In the table that follows, 6 elemental crystals are listed together with their elastic constant C12, elastic constant C13, Debye temperature and shear modulus, as calculated with CHGNet 0.3.0 in the chgnet package.

| crystal | structure | C12 (GPa) | C13 (GPa) | elastic Debye temperature (K) | shear modulus (GPa) |
|---|---|---|---|---|---|
| Ru | hcp | 261.4 | 245.22 | 273 | 45.47 |
| Zr | P6/mmm | 88.9 | 80.25 | 147 | 9.98 |
| Ti | hcp | 80.3 | 73.46 | 185 | 9.15 |
| Co | hcp | 92.4 | 48.81 | 292 | 33.67 |
| Si | I4/mmm | 51.0 | 48.25 | 376 | 21.17 |
| Al | hcp | 50.7 | 45.50 | 276 | 11.78 |

- The Debye temperature and the elastic constant C13 are broadly related in the opposite sense, a higher Debye temperature usually going with a lower elastic constant C13.
- The tendency does not hold for Ru and Zr. Here Ru has the higher Debye temperature (273 K, against 147 K for Zr), but its elastic constant C13, 245.22 GPa, is higher than the 80.25 GPa found for Zr.
- Although Ru and Al hardly differ in the Debye temperature, at 273 K and 276 K, a clear difference is seen in the elastic constant C13, at 245.22 GPa and 45.50 GPa.
- At one end of the range lies Si, with a Debye temperature of 376 K, and at the other end lies Zr, with a Debye temperature of 147 K.